**Films that contain tungsten: work function and density of states near the Fermi level**

Each row is one of 13 films that contain tungsten. The columns give the work function and density of states near the Fermi level. These were calculated in CP2K with PBEsol. All structures had been relaxed with PBE first. That is a different method from the one used here.

```
crystal        crystal structure                     film  work function (eV)  DOS within 0.2 eV of the Fermi level (states/eV per atom)
Pt3W(100)                 I4/mmm                    5.9 Å               5.416                                                      1.010
Co2ReWP2(100)             Pmn2_1                    3.8 Å               5.103                                                      1.092
CoWP(010)                   Pnma                    5.6 Å               4.931                                                      0.913
WSiGe(100)                     –   8 Å, Ge at the surface               4.872                                                      0.556
WMoC2(10-10)               P-3m1                    5.1 Å               4.803                                                      0.677
Nb2W3(110)                     –  11 Å, Nb at the surface               4.744                                                      0.668
WAs2(100)                   C2/m                    8.0 Å               4.670                                                      0.680
TaWN2(100)                  Imm2                    7.3 Å               4.640                                                      0.417
TaNbW3(110)                 I4mm                    4.6 Å               4.637                                                      1.383
WMoSi4(100)                 C2/m                   11.8 Å               4.585                                                      0.432
NbW2(100)                 I4/mmm                    6.4 Å               4.321                                                      0.922
HfVWC3(11-20)               P3m1                    7.8 Å               4.032                                                      0.434
TiW2(100)                   Fmmm                    4.8 Å               3.707                                                      1.115
```

The work function varies without a clear pattern as the density of states near the Fermi level changes. The largest value of the density of states near the Fermi level is 1.383 states/eV per atom, for TaNbW3(110). The smallest is 0.417 states/eV per atom, for TaWN2(100).